Values of minimum direct gap, ionisation energy and electron affinity for single layers

The table lists 7 single layers together with their minimum direct gap, ionisation energy and electron affinity. All values were calculated with PBE in CP2K. The crystal structures were relaxed beforehand with PBEsol, a different method from the one used for these values.

| crystal | minimum direct gap (eV) | ionisation energy (eV) | electron affinity (eV) |
|---|---|---|---|
| WTe2 | 1.22 | 4.56 | 3.35 |
| MoTe2 | 1.21 | 4.75 | 3.54 |
| WMoS4 | 1.83 | 5.83 | 4.00 |
| WGeTe3 | 0.26 | 4.23 | 4.08 |
| AsCl3 | 3.21 | 7.34 | 4.34 |
| BiCl3 | 3.42 | 7.84 | 4.44 |
| SbCl3 | 2.85 | 7.27 | 4.47 |

Sorting the rows by electron affinity reveals a pattern. Crystals whose electron affinity is larger tend to have an ionisation energy that is higher, though not in every case. Not every pair fits. Compare WGeTe3 (electron affinity 4.08 eV, ionisation energy 4.23 eV) with MoTe2 (electron affinity 3.54 eV, ionisation energy 4.75 eV). The electron affinity is larger for WGeTe3, and yet the ionisation energy is lower. For the electron affinity, a mean of 4.42 eV holds for the 3 crystals that contain chlorine, and a mean of 3.74 eV for the others. Of all the crystals here, SbCl3 has the largest electron affinity, with 4.47 eV. The smallest electron affinity is found for WTe2, with 3.35 eV.